### Results for films with (111) faces: net spin moment per atom and density of states near the Fermi level

Calculated values of net spin moment per atom and density of states near the Fermi level are given below for 6 films with (111) faces. All were obtained with LDA (VWN) in FLEUR. Prior to these calculations, the structures had been relaxed with PBE.

```
crystal,crystal structure,film,net moment per atom (μB),DOS within 0.2 eV of the Fermi level (states/eV per atom)
Ni(111),fcc,12.2 Å,0.653,1.9
CoPd3(111),Cu3Au type,4.5 Å,0.774,1.6
VPt3(111),Cu3Au type,6.8 Å,0.221,1.3
Co(111),–,"14 Å, Co at the surface",1.644,1.2
FePd3(111),Cu3Au type,4.5 Å,1.040,1.1
MnPt3(111),Cu3Au type,11.3 Å,1.088,1.0
```

On the whole, the net spin moment per atom is smaller where the density of states near the Fermi level is higher, although the tendency is not strict. One departure from this is found for Ni(111) compared with VPt3(111). The density of states near the Fermi level is higher for Ni(111) (1.9 states/eV per atom against 1.3 states/eV per atom), but the net spin moment per atom is larger (0.653 μB against 0.221 μB). For Co(111), a net spin moment per atom of 1.644 μB is obtained, the largest in the table. The smallest, 0.221 μB, is obtained for VPt3(111).